For 18 films with (11-20) faces, electron affinity and mean nearest-neighbour distance were computed with SIESTA at the PW91 level and are collected below.

<table>
<tr><th>crystal</th><th>crystal structure</th><th>film</th><th>electron affinity (eV)</th><th>mean nearest-neighbour distance (Å)</th></tr>
<tr><td>LaCuNCl(11-20)</td><td>R3m</td><td>8.0 Å</td><td>1.54</td><td>2.0220</td></tr>
<tr><td>Al2PN(11-20)</td><td>R3m</td><td>3.4 Å</td><td>3.04</td><td>1.9502</td></tr>
<tr><td>Mg2TeS(11-20)</td><td>–</td><td>9 Å, S at the surface</td><td>3.22</td><td>2.5290</td></tr>
<tr><td>MgTe(11-20)</td><td>wurtzite</td><td>20.5 Å</td><td>3.30</td><td>2.8076</td></tr>
<tr><td>Mg2TeSe(11-20)</td><td>–</td><td>9 Å, Se at the surface</td><td>3.32</td><td>2.6220</td></tr>
<tr><td>CuCl(11-20)</td><td>wurtzite</td><td>5.7 Å</td><td>3.38</td><td>2.2858</td></tr>
<tr><td>MgZnO2(11-20)</td><td>R-3m</td><td>9.0 Å</td><td>3.43</td><td>2.0607</td></tr>
<tr><td>MgSe(11-20)</td><td>wurtzite</td><td>10.5 Å</td><td>3.47</td><td>2.5692</td></tr>
<tr><td>Mg2Zn2TeSe3(11-20)</td><td>–</td><td>8 Å, Te at the surface</td><td>3.53</td><td>2.5032</td></tr>
<tr><td>Rb2SnF6(11-20)</td><td>P-3m1</td><td>9.3 Å</td><td>3.61</td><td>2.2063</td></tr>
<tr><td>ZnCdTe2(11-20)</td><td>R3m</td><td>6.8 Å</td><td>3.65</td><td>2.7196</td></tr>
<tr><td>MgZnSe2(11-20)</td><td>–</td><td>8 Å, Se at the surface</td><td>3.66</td><td>2.4832</td></tr>
<tr><td>SiGe2Pb3(11-20)</td><td>P3m1</td><td>4.5 Å</td><td>3.95</td><td>2.7564</td></tr>
<tr><td>CdHgTeSe(11-20)</td><td>R3m</td><td>9.1 Å</td><td>4.15</td><td>2.7061</td></tr>
<tr><td>SiPbC2(11-20)</td><td>P3m1</td><td>3.4 Å</td><td>4.27</td><td>1.8938</td></tr>
<tr><td>Al2Ga5In3N10(11-20)</td><td>–</td><td>8 Å, Al at the surface</td><td>4.56</td><td>1.9341</td></tr>
<tr><td>GaInN2(11-20)</td><td>–</td><td>8 Å, In at the surface</td><td>4.62</td><td>1.9857</td></tr>
<tr><td>In2PN(11-20)</td><td>P3m1</td><td>9.7 Å</td><td>4.69</td><td>2.2677</td></tr>
</table>

Among all entries, MgTe(11-20) has the largest mean nearest-neighbour distance at 2.8076 Å, while SiPbC2(11-20) has the smallest at 1.8938 Å. We see no systematic dependence of mean nearest-neighbour distance on electron affinity here. Despite similar electron affinities, 3.61 eV for Rb2SnF6(11-20) and 3.65 eV for ZnCdTe2(11-20), their mean nearest-neighbour distances differ clearly: 2.2063 Å against 2.7196 Å.